# The volume per atom, minimum direct gap and density of crystals that contain antimony

The table lists the volume per atom, minimum direct gap and density of 8 crystals that contain antimony, calculated with PW91 in VASP. Of the listed quantities, the mean atomic mass is the one that does not depend on the calculations, since the formula determines it.

```
crystal       structure  volume per atom (Å³)  mean atomic mass (u)  minimum direct gap (eV)  density (g/cm³)
Al2SbP              R3m                 25.26                  51.7                    0.334             3.40
AlSb        zinc blende                 30.24                  74.4                    1.274             4.08
Al2GaSb2As         Imm2                 27.90                  73.7                    0.426             4.39
Al3In2Sb5           R3m                 32.57                  91.9                    0.340             4.69
GaAlSb2             R3m                 30.11                  85.1                    0.157             4.69
K2NbSbO6         P4/mmm                 12.99                  38.9                    1.093             4.97
LaSb5O12           R-3m                 14.67                  52.2                    3.178             5.91
TaSbO5               Pm                 14.14                  54.7                    1.748             6.42
```

The mean atomic mass mostly follows the volume per atom: crystals with a larger volume per atom generally show a higher mean atomic mass. The trend does not hold for Al2SbP and TaSbO5. Although Al2SbP has the larger volume per atom, 25.26 Å³ compared with 14.14 Å³, its mean atomic mass of 51.7 u is lower than that of TaSbO5, 54.7 u. A mean volume per atom of 13.93 Å³ is found for the 3 crystals that contain oxygen, against 29.22 Å³ for the remaining ones. The largest volume per atom belongs to Al3In2Sb5, at 32.57 Å³. The smallest volume per atom belongs to K2NbSbO6, at 12.99 Å³.